For 9 point defects in crystals that contain cadmium, the outward shift of the neighbours, defect formation energy and maximum shift of a host atom were calculated with SevenNet-0 using SevenNet and are given below.

| crystal | crystal structure | defect | mean outward shift of neighbours (Å) | defect formation energy (eV) | max. shift of a host atom (Å) |
|---|---|---|---|---|---|
| Cd2HgSeS2 | P3m1 | Cd vacancy (next to 1 S and 3 Se), cell of 23 atoms | −0.28 | 2.8 | 0.29 |
| Zn3Cd2Se4S | R3m | Cd vacancy (next to 4 Se), cell of 29 atoms | −0.27 | 2.3 | 0.34 |
| Cd3TeSeS | P3m1 | Cd vacancy (next to 3 Se and 1 Te), cell of 23 atoms | −0.20 | 2.2 | 0.21 |
| ZnCd3Se2S2 | R3m | Zn-on-Cd antisite (site 1 of 3), cell of 32 atoms | −0.15 | −0.1 | 0.15 |
| Mg2ZnCdO4 | R-3m | Mg-on-Cd antisite, cell of 32 atoms | −0.12 | −3.2 | 0.13 |
| MgZn2Cd3S6 | Cm | S-on-Cd antisite (site 3 of 3), cell of 24 atoms | −0.06 | 2.9 | 0.18 |
| LiCdAg2 | Heusler | Ag-on-Cd antisite, cell of 32 atoms | −0.03 | 0.2 | 0.03 |
| ZnCdGe2O6 | R3 | Cd-on-Zn antisite, cell of 40 atoms | 0.11 | 0.6 | 0.12 |
| ZnAl3GaCdO8 | R3m | Cd-on-Al antisite, cell of 28 atoms | 0.25 | 7.0 | 0.33 |

The Cd-on-Al antisite in ZnAl3GaCdO8 shows the highest defect formation energy in the table, 7.0 eV, while the Mg-on-Cd antisite in Mg2ZnCdO4 shows the lowest, −3.2 eV. As a tendency, the maximum shift of a host atom is larger for the crystals with a higher defect formation energy. The tendency fails for the S-on-Cd antisite in MgZn2Cd3S6 and the Cd vacancy in Zn3Cd2Se4S. Although the S-on-Cd antisite in MgZn2Cd3S6 has the higher defect formation energy, 2.9 eV against 2.3 eV, its maximum shift of a host atom of 0.18 Å is smaller than the 0.34 Å of the Cd vacancy in Zn3Cd2Se4S. The defects are neutral, and their energies refer to atoms exchanged with the pure elements.